Maximum gap near the Fermi level and maximum atomic spin moment for a set of silicon vacancies in crystals that contain oxygen

We calculated the maximum gap near the Fermi level and maximum atomic spin moment of 13 silicon vacancies in crystals that contain oxygen with r2SCAN. The runs were done in GPAW 26.7.0. The table shows the results.

```
crystal    crystal structure                                      defect  max. gap near the Fermi level (eV)  max. spin moment of an atom (μB)
Na2SiO3               Cmc2_1                Si vacancy, cell of 35 atoms                                2.61                             0.675
Zr3SiO8                P-43m                Si vacancy, cell of 47 atoms                                2.93                             0.497
YTaSi2O8                 I-4  Si vacancy (site 1 of 2), cell of 23 atoms                                2.25                             0.487
ZrSi3O8                 Cmmm  Si vacancy (site 2 of 2), cell of 23 atoms                                3.93                             0.487
SnSiO4               P-42_1m                Si vacancy, cell of 23 atoms                                2.35                             0.455
Si2N2O                Cmc2_1                Si vacancy, cell of 29 atoms                                4.12                             0.448
Si2GeSnO8               Cmm2  Si vacancy (site 1 of 2), cell of 23 atoms                                3.19                             0.423
Si3SnO8                 Cmmm  Si vacancy (site 2 of 2), cell of 23 atoms                                3.96                             0.420
SiO2                  rutile                Si vacancy, cell of 23 atoms                                6.43                             0.387
Si3GeO8                 Cmmm  Si vacancy (site 1 of 2), cell of 23 atoms                                4.41                             0.365
SiGeO4                  Cmmm                Si vacancy, cell of 23 atoms                                3.75                             0.356
MgSiO3                   R3c                Si vacancy, cell of 39 atoms                                5.95                             0.350
ZnSiO3                   R32                Si vacancy, cell of 39 atoms                                3.99                             0.310
```

- The maximum atomic spin moment is largest for the Si vacancy in Na2SiO3 (0.675 μB) and smallest for the Si vacancy in ZnSiO3 (0.310 μB).
- The maximum gap near the Fermi level and the maximum atomic spin moment tend to move in opposite directions. A larger maximum gap near the Fermi level mostly goes with a smaller maximum atomic spin moment.
- Compare the Si vacancy in Si2N2O and the Si vacancy in SiGeO4. The Si vacancy in Si2N2O has a larger maximum gap near the Fermi level, 4.12 eV against 3.75 eV. Yet its maximum atomic spin moment is larger, 0.448 μB against 0.356 μB.
- The Si vacancy in ZrSi3O8 and the Si vacancy in ZnSiO3 are close in maximum gap near the Fermi level (3.93 eV and 3.99 eV). They are far apart in maximum atomic spin moment (0.487 μB and 0.310 μB).